### Band gaps of crystals of space group Amm2

Here are 8 crystals of space group Amm2. Their band gaps were calculated with HSEsol in VASP. Relaxation was done separately, with PBE. Only the mean atomic mass is not a calculated value. It follows from the formula.

| crystal | band gap (eV) | mean atomic mass (u) |
|---|---|---|
| Sr2HfTiO6 | 4.3 | 49.8 |
| Hf3TiO8 | 4.2 | 59.3 |
| Sr2TiSnO6 | 3.9 | 43.8 |
| ScNb2AlPb4O12 | 3.4 | 63.9 |
| CaTi2PbSO5 | 2.9 | 45.5 |
| CaTi2PbSeO5 | 2.1 | 50.2 |
| Al4As3P | 2.0 | 45.5 |
| Zr3TiS8 | 1.2 | 48.2 |

Sr2HfTiO6 tops the table in band gap with 4.3 eV, while Zr3TiS8 sits at the bottom with 1.2 eV. Sorting by the mean atomic mass does not sort the band gap in any clear way. The mean atomic mass of Sr2HfTiO6 and CaTi2PbSeO5 is nearly the same, 49.8 u vs 50.2 u, while the band gap is 4.3 eV vs 2.1 eV.